**Calculated mean nearest-neighbour distance, density and Fermi velocity of crystals of two elements**

Using VASP at the PBE level, we obtain the mean nearest-neighbour distance, density and Fermi velocity for 10 crystals of two elements. The table below summarizes them.

| crystal | structure | mean nearest-neighbour distance (Å) | density (g/cm³) | mean Fermi velocity (×10⁵ m/s) |
|---|---|---|---|---|
| InAg | R-3m | 3.01 | 8.6 | 12.1 |
| CuPt | WC type | 2.69 | 15.3 | 7.4 |
| WMo3 | Cmmm | 2.74 | 12.3 | 7.4 |
| RuMo | P4/mmm | 2.75 | 11.0 | 5.8 |
| YB2 | I4/mmm | 1.89 | 3.9 | 5.2 |
| TiAl3 | I4/mmm | 2.72 | 3.4 | 4.5 |
| TiAu | P4/nmm | 2.74 | 11.9 | 4.1 |
| Ni3Ir | R-3m | 2.52 | 12.6 | 2.3 |
| HoS | rock salt | 2.79 | 7.5 | 1.0 |
| TbBi | rock salt | 3.20 | 9.3 | 0.7 |

Among these crystals, CuPt has the highest density, 15.3 g/cm³, and TiAl3 the lowest, 3.4 g/cm³. In this table the Fermi velocity and the density show no clear relation.